**Values of Fermi velocity, mean nearest-neighbour distance and formation energy in crystals with the Heusler structure**

For 10 crystals with the Heusler structure I have put together the Fermi velocity, mean nearest-neighbour distance and formation energy below. None of these numbers are measured. They come from r2SCAN calculations run in VASP. The mean atomic mass is fixed by the formula, so it is not something the calculations produced.

| crystal | mean atomic mass (u) | mean Fermi velocity (×10⁵ m/s) | mean nearest-neighbour distance (Å) | formation energy (eV/atom) |
|---|---|---|---|---|
| MnCo2Pb | 95.00 | 3.92 | 2.634 | 0.170 |
| AlRuMo2 | 79.99 | 3.47 | 2.684 | 0.169 |
| CuAg2Sn | 99.50 | 12.06 | 2.832 | 0.161 |
| NbCo2Ir | 100.75 | 3.13 | 2.608 | -0.135 |
| CuPd2Ge | 87.25 | 8.02 | 2.625 | -0.304 |
| AgPd2Sn | 109.86 | 9.89 | 2.793 | -0.377 |
| LiNi2Si | 38.10 | 5.21 | 2.378 | -0.498 |
| MnPt2Sn | 140.95 | 8.41 | 2.780 | -0.508 |
| YTlAu2 | 171.81 | 8.90 | 3.050 | -0.622 |
| LiPd2Sn | 84.62 | 9.12 | 2.727 | -0.651 |

The Fermi velocity is highest for CuAg2Sn (12.06 ×10⁵ m/s) and lowest for NbCo2Ir (3.13 ×10⁵ m/s). As a rough guide, the crystals whose mean nearest-neighbour distance is larger are mostly also the ones whose Fermi velocity is higher. Compare AlRuMo2 with CuPd2Ge: the mean nearest-neighbour distance is 2.684 Å for AlRuMo2 and 2.625 Å for CuPd2Ge, so AlRuMo2 has the larger mean nearest-neighbour distance. Even so, its Fermi velocity of 3.47 ×10⁵ m/s is lower than the 8.02 ×10⁵ m/s of CuPd2Ge. The same kind of exception shows up for YTlAu2 and AgPd2Sn. Going by mean nearest-neighbour distance, YTlAu2 is ahead with 3.050 Å to 2.793 Å, and still its Fermi velocity of 8.90 ×10⁵ m/s is lower than the 9.89 ×10⁵ m/s we get for AgPd2Sn. Averaged over the 4 crystals that contain tin, the Fermi velocity is 9.87 ×10⁵ m/s. For the remaining crystals the mean is 5.44 ×10⁵ m/s. Although NbCo2Ir and CuPd2Ge hardly differ in mean nearest-neighbour distance (2.608 Å, 2.625 Å), they differ clearly in Fermi velocity (3.13 ×10⁵ m/s, 8.02 ×10⁵ m/s).